# Ionisation energy and band gap across films that contain tellurium

We calculated the ionisation energy and band gap of 14 films that contain tellurium. The method was LDA, and the runs were done in CP2K. Before these calculations, the crystal structures had been relaxed. The method for that was PBE.

```
crystal             crystal structure                    film  ionisation energy (eV)  band gap (eV)
MgTe(10-10)                  wurtzite                   8.0 Å                     6.2           2.32
Mg6Te2SeS3(10-10)                P31m                  19.2 Å                     6.1           2.04
Zn4TeSeS2(010)                     Cm                  10.1 Å                     5.7           1.77
Cd3TeSe2(11-20)                  P3m1                   9.0 Å                     5.7           1.21
In2Te2S(010)                       Cm                   8.5 Å                     5.5           1.15
ZnCd2Hg2Te5(11-20)                R3m                   6.9 Å                     5.3           1.17
CdSnTe3(11-20)                    R3m                   6.5 Å                     5.2           0.24
GaInTeSe(100)                      C2                  12.7 Å                     5.2           0.75
CdSn2Te2Se(010)                P2_1/m                   4.4 Å                     5.2           0.81
ZrGeTe4(110)                   Cmc2_1                   3.8 Å                     5.2           1.08
Al4TeSeC2(11-20)                    –  7 Å, Se at the surface                     5.0           0.87
Na2Bi2TeS3(010)                    Cm                   8.3 Å                     5.0           1.46
Ge2Sb2Te5(010)                     Cm                  12.2 Å                     4.9           0.50
Al2TeC(11-20)                       –  7 Å, Te at the surface                     4.8           0.75
```

In the table, MgTe(10-10) has the highest ionisation energy. That value is 6.2 eV. At the other end sits Al2TeC(11-20), with 4.8 eV. The band gap and the ionisation energy tend to move together. A larger band gap usually comes with a higher ionisation energy. There can be exceptions. Not every pair follows this. For Al4TeSeC2(11-20), the band gap is 0.87 eV, above the 0.24 eV of CdSnTe3(11-20). But the ionisation energy of Al4TeSeC2(11-20) is 5.0 eV, which is lower than the 5.2 eV of CdSnTe3(11-20).